## Screening of point defects in crystals that contain yttrium by maximum gap near the Fermi level and maximum atomic spin moment

The table below lists the maximum gap near the Fermi level and maximum atomic spin moment of 11 point defects in crystals that contain yttrium, all calculated with PBEsol in SIESTA. All calculations start from structures relaxed earlier with r2SCAN.

```
crystal	crystal structure	defect	max. gap near the Fermi level (eV)	max. spin moment of an atom (μB)
LaYTa2O8	C2	Zr-doped, cell of 24 atoms	3.91	0.2
KYS2	R-3m	P-doped, cell of 52 atoms	1.75	0.5
Y2Zr2O7	Fd-3m	Y vacancy, cell of 43 atoms	2.91	0.2
YSiTe3	–	Si-on-Te antisite, sheet, cell of 40 atoms	0.50	1.1
YScTa2O8	P2	Ta vacancy (site 1 of 2), cell of 23 atoms	2.79	0.8
YTaO4	C2/c	Mg-doped, cell of 24 atoms	3.96	0.1
YGa2N3	P3m1	Y vacancy, cell of 23 atoms	0.59	0.4
LaY2Sc3O9	Cm	Ca-doped, cell of 30 atoms	3.26	0.4
YAlO3	R-3c	8.33% N	3.79	0.7
Na3CaYSe4	P-43m	Ti-doped, cell of 36 atoms	1.66	1.0
YGaO3	Pnma	Zn-doped, cell of 40 atoms	3.70	0.2
```

On the whole, the maximum gap near the Fermi level and the maximum atomic spin moment run against each other: where the maximum gap near the Fermi level is larger, the maximum atomic spin moment tends to be smaller. Not every crystal fits, though. The Ta vacancy in YScTa2O8 has a maximum gap near the Fermi level of 2.79 eV against 0.59 eV for the Y vacancy in YGa2N3, but its maximum atomic spin moment, at 0.8 μB, is larger than the 0.4 μB of the Y vacancy in YGa2N3. Averaged over the 7 crystals that contain oxygen, the maximum atomic spin moment is 0.4 μB. For the others it is 0.8 μB.